Crystals of two elements: effective electron mass, refractive index at 589 nm, cohesive energy and mean nearest-neighbour distance

The effective electron mass, refractive index at 589 nm, cohesive energy and mean nearest-neighbour distance given here for 9 crystals of two elements were obtained by calculation, using r2SCAN as implemented in VASP 6.6.1.

| crystal | structure | electron mass (mₑ) | refractive index at 589 nm | cohesive energy (eV/atom) | mean nearest-neighbour distance (Å) |
|---|---|---|---|---|---|
| GaAs | wurtzite | 0.1 | 3.853 | 3.30 | 2.451 |
| GaN | zinc blende | 0.2 | 2.545 | 4.42 | 1.952 |
| BAs | zinc blende | 0.3 | 3.254 | 4.63 | 2.073 |
| MgSe | rock salt | 0.3 | 2.567 | 3.59 | 2.732 |
| BP | zinc blende | 0.3 | 3.128 | 5.27 | 1.962 |
| AlAs | wurtzite | 0.3 | 3.206 | 3.86 | 2.455 |
| AlN | wurtzite | 0.3 | 2.069 | 5.82 | 1.887 |
| BaO | NiAs type | 0.6 | 2.150 | 5.17 | 2.741 |
| CaF2 | fluorite | 0.6 | 1.478 | 5.51 | 2.360 |

Looking at the cohesive energy and the refractive index at 589 nm side by side, one tends to fall as the other rises. BAs and MgSe go against this tendency. The cohesive energy of BAs (4.63 eV/atom) is higher than that of MgSe (3.59 eV/atom), yet its refractive index at 589 nm (3.254) is higher than the refractive index at 589 nm of MgSe (2.567). For the 3 crystals in the table that contain arsenic, the refractive index at 589 nm averages 3.438, while the remaining crystals average 2.323.